The table lists the volume per atom, maximum atomic spin moment, degree of spin polarisation near the Fermi level and density of states near the Fermi level of 6 crystals of space group P4/mmm, all calculated with revTPSS in VASP 6.6.1.

\begin{tabular}{lrrrr}
\hline
crystal & volume per atom (Å³) & max. spin moment of an atom (μB) & degree of spin polarisation (\%) & DOS within 0.2 eV of the Fermi level (states/eV per atom) \\
\hline
TiMo & 15.97 & 0.24 & 6 & 1.24 \\
Mn2FeSnC & 11.33 & 1.31 & 0 & 0.81 \\
FeRe2SnC & 13.16 & 1.42 & 23 & 0.70 \\
Fe3Co2Pt & 11.89 & 2.87 & 55 & 0.68 \\
Fe3Co2Pd & 11.84 & 2.89 & 56 & 0.63 \\
TaCrN2 & 9.87 & 2.50 & 10 & 0.45 \\
\hline
\end{tabular}

Crystals with a higher density of states near the Fermi level tend to have a larger volume per atom as well, though not in every case. Take Mn2FeSnC and Fe3Co2Pt: the density of states near the Fermi level is higher for Mn2FeSnC (0.81 states/eV per atom against 0.68 states/eV per atom), but the volume per atom is smaller (11.33 Å³ against 11.89 Å³). The volume per atom spans from TaCrN2, at 9.87 Å³, to TiMo, at 15.97 Å³.